**Volume per atom, shear modulus and elastic constant C44 of crystals that contain calcium from calculation**

For 9 crystals that contain calcium I calculated the volume per atom, shear modulus and elastic constant C44 with WC, running the calculations in SIESTA. The results are in the table that follows.

```json
[
  {"crystal": "Ca3SbN", "structure": "Pm-3m", "volume per atom (Å³)": 22.3, "shear modulus (GPa)": 55.22, "C44 (GPa)": 55},
  {"crystal": "Ca3AsN", "structure": "Pm-3m", "volume per atom (Å³)": 20.9, "shear modulus (GPa)": 56.94, "C44 (GPa)": 52},
  {"crystal": "CaCuO2", "structure": "P4/mmm", "volume per atom (Å³)": 11.6, "shear modulus (GPa)": 75.21, "C44 (GPa)": 44},
  {"crystal": "CaTl", "structure": "CsCl type", "volume per atom (Å³)": 28.4, "shear modulus (GPa)": 19.04, "C44 (GPa)": 31},
  {"crystal": "CaCdPF", "structure": "P4/nmm", "volume per atom (Å³)": 17.8, "shear modulus (GPa)": 30.31, "C44 (GPa)": 26},
  {"crystal": "SrCaPCl", "structure": "P4/mmm", "volume per atom (Å³)": 26.4, "shear modulus (GPa)": 30.58, "C44 (GPa)": 23},
  {"crystal": "SrCaPBr", "structure": "P4/mmm", "volume per atom (Å³)": 27.7, "shear modulus (GPa)": 28.40, "C44 (GPa)": 20},
  {"crystal": "SrCaPI", "structure": "P4/mmm", "volume per atom (Å³)": 30.2, "shear modulus (GPa)": 24.15, "C44 (GPa)": 16},
  {"crystal": "BaCa2PbS", "structure": "P4/mmm", "volume per atom (Å³)": 33.8, "shear modulus (GPa)": 22.76, "C44 (GPa)": 13}
]
```

- Crystals with a larger volume per atom mostly have a lower shear modulus.
- Ca3SbN and CaCdPF go against this: with 22.3 Å³ against 17.8 Å³, Ca3SbN has the larger volume per atom, while its shear modulus (55.22 GPa) is higher than that of CaCdPF (30.31 GPa).
- Averaged over the 4 crystals that contain phosphorus, the shear modulus is 28.36 GPa, compared with 45.83 GPa for the remaining crystals.
- For SrCaPCl 30.58 GPa, SrCaPBr 28.40 GPa, SrCaPI 24.15 GPa, where one element is replaced by the next heavier member of its group, the shear modulus goes down every time.